**Table of crystals of two elements with transverse speed of sound and shear modulus**

We calculate transverse speed of sound and shear modulus for 7 crystals of two elements with PBEsol, running GPAW, and list the results below.

| crystal | structure | transverse speed of sound (km/s) | shear modulus (GPa) |
|---|---|---|---|
| FeCo | WC type | 4.071 | 159 |
| Ti3Cu | Pm-3n | 3.210 | 59 |
| Fe3Ge | Cu3Au type | 2.958 | 75 |
| NiCu3 | Cu3Au type | 2.555 | 61 |
| CaPd | CsCl type | 1.914 | 21 |
| CdTe | P6_222 | 1.640 | 18 |
| CdO | wurtzite | 1.552 | 16 |

The transverse speed of sound and the shear modulus tend to rise together here: a higher transverse speed of sound usually comes with a higher shear modulus. Not every pair follows the pattern. For Ti3Cu and Fe3Ge, the transverse speeds of sound are 3.210 km/s and 2.958 km/s, so Ti3Cu has the higher transverse speed of sound, yet the shear moduli are 59 GPa and 75 GPa, and the shear modulus of Ti3Cu is the lower one. FeCo has the highest shear modulus in the table, at 159 GPa, and CdO the lowest, at 16 GPa.